For 8 crystals that contain silicon, the mean nearest-neighbour distance and density were calculated with r2SCAN, using GPAW, and the results are collected in the table. The mean atomic mass is given for reference and is obtained from the formula alone.

| crystal | structure | mean nearest-neighbour distance (Å) | mean atomic mass (u) | density (g/cm³) |
|---|---|---|---|---|
| Ba3Al2Si2 | Immm | 2.978 | 75 | 3.89 |
| TaSiGe | P3_212 | 2.615 | 94 | 10.22 |
| GaSi | I-4m2 | 2.593 | 49 | 4.77 |
| Nb8Ni2SiSn | P422 | 2.568 | 84 | 8.28 |
| Pd2Pt2SiGe3 | I4mm | 2.495 | 106 | 11.33 |
| Pd2Pt4Si2Ge | Immm | 2.474 | 125 | 13.04 |
| NiRuSi | half-Heusler | 2.373 | 63 | 7.58 |
| ZrSiC2 | P4/mmm | 2.240 | 36 | 5.23 |

The mean atomic mass and the density move mostly in the same direction: a higher mean atomic mass usually goes with a higher density. Compare Ba3Al2Si2 with ZrSiC2: although Ba3Al2Si2 has the higher mean atomic mass, 75 u as opposed to 36 u, its density (3.89 g/cm³) is lower than that of ZrSiC2 (5.23 g/cm³).

Why is Ba3Al2Si2 less dense than ZrSiC2 when its atoms are heavier? They take up more room, at 31.82 Å³ per atom against 11.38 Å³. Of all crystals in the table, Pd2Pt4Si2Ge has the highest density, at 13.04 g/cm³, and Ba3Al2Si2 the lowest, at 3.89 g/cm³.